This table gathers calculated values of maximum atomic spin moment and surface energy for 10 films with (110) faces. The calculations used PBE and were run in Quantum ESPRESSO.

| crystal | crystal structure | film | max. spin moment of an atom (μB) | surface energy (J/m²) |
|---|---|---|---|---|
| Mn3Zn2Al(110) | P4/mmm | 3.9 Å | 3.7 | 1.6 |
| FeNiPt2(110) | P4/mmm | 7.7 Å | 3.2 | 2.1 |
| FeCo3(110) | P4/mmm | 7.1 Å | 3.0 | 2.5 |
| FeCo2Si(110) | Heusler | 7.9 Å | 2.9 | 1.9 |
| AlFe2Co3(110) | P4/mmm | 6.1 Å | 2.8 | 2.2 |
| TiCrN2(110) | P4/mmm | 6.3 Å | 2.5 | 1.1 |
| Fe3C2(110) | I4/mmm | 4.0 Å | 2.0 | 0.8 |
| Co(110) | fcc | 12.4 Å | 1.9 | 2.5 |
| NiCu(110) | C2/m | 9.6 Å | 0.6 | 2.1 |
| CoMoSi(110) | half-Heusler | 7.8 Å | 0.0 | 1.8 |

In this table, the maximum atomic spin moment and the surface energy show no clear relation. For the 5 crystals that contain iron, the maximum atomic spin moment averages 2.8 μB. The other crystals average 1.7 μB. The maximum atomic spin moment ranges from 0.0 μB for CoMoSi(110) to 3.7 μB for Mn3Zn2Al(110).